For 12 crystals that contain zinc, the Grüneisen parameter and volume per atom were calculated with PBEsol in VASP, and the table gathers the results.

\begin{tabular}{lrr}
\hline
crystal & Grüneisen parameter at 300 K & volume per atom (Å³) \\
\hline
ZnHgSe2 (R3m) & 0.57 & 25.6 \\
MgZnSeS (P3m1) & 0.63 & 22.5 \\
ZnCdSe2 (P-4m2) & 0.64 & 25.2 \\
MgZn2Se3 (P3m1) & 0.64 & 23.6 \\
ZnIn2Te4 (I-4) & 0.65 & 32.8 \\
CdZnS2 (R3m) & 0.69 & 21.9 \\
ZnS (P6\_3mc) & 0.79 & 19.2 \\
Zn3HgTe4 (P-43m) & 0.83 & 29.5 \\
Li4Mg3ZnAs4 (P-43m) & 1.23 & 18.8 \\
MgZn3O4 (Pm-3m) & 1.94 & 9.7 \\
Zn2BeCu3 (P-3m1) & 2.23 & 11.5 \\
MgZnCu2 (Heusler) & 2.27 & 13.4 \\
\hline
\end{tabular}

Crystals with a larger Grüneisen parameter tend to have a smaller volume per atom. The rule does not hold for every pair. Zn3HgTe4 has a larger Grüneisen parameter than MgZnSeS (0.83 against 0.63), yet a larger volume per atom (29.5 Å³ against 22.5 Å³). Splitting the table helps: the 4 entries that contain selenium average 0.62 in Grüneisen parameter, the remaining ones 1.33.